The maximum shift of a host atom, maximum gap near the Fermi level and outward shift of the neighbours of 10 indium vacancies are listed in the table below. All values were calculated at the r2SCAN level with VASP.

```
crystal     crystal structure                                               defect  max. shift of a host atom (Å)  max. gap near the Fermi level (eV)  mean outward shift of neighbours (Å)
InBO3                    R-3c                         In vacancy, cell of 39 atoms                          0.125                                3.33                                 0.113
Ga3In2As5                Imm2                         In vacancy, cell of 29 atoms                          0.396                                0.32                                -0.324
AlGaIn2As4                R3m           In vacancy (site 1 of 2), cell of 31 atoms                          0.299                                0.36                                -0.238
In4As3P                   R3m           In vacancy (site 4 of 4), cell of 31 atoms                          0.330                                0.29                                -0.240
ScAl2InN4                P3m1                         In vacancy, cell of 31 atoms                          0.166                                0.60                                 0.087
AlIn2N3                  P3m1           In vacancy (site 2 of 4), cell of 35 atoms                          0.168                                0.22                                 0.147
GaInN2                   P3m1                         In vacancy, cell of 35 atoms                          0.197                                0.38                                 0.065
InAgS2                  I-42d                         In vacancy, cell of 31 atoms                          0.234                                0.96                                -0.087
Ga3In3As5P               Pmm2  In vacancy (next to 2 As and 2 P), cell of 23 atoms                          0.511                                0.28                                -0.320
ScInN2                 Pmc2_1                         In vacancy, cell of 31 atoms                          0.210                                1.01                                 0.182
```

The outward shift of the neighbours ranges from -0.324 Å for the In vacancy in Ga3In2As5 to 0.182 Å for the In vacancy in ScInN2. Crystals with a larger maximum shift of a host atom tend to have a smaller outward shift of the neighbours. A deviation is observed for the In vacancy in ScInN2 compared with the In vacancy in ScAl2InN4. Its maximum shift of a host atom is larger (0.210 Å against 0.166 Å), but its outward shift of the neighbours (0.182 Å) is larger than that of the In vacancy in ScAl2InN4 (0.087 Å).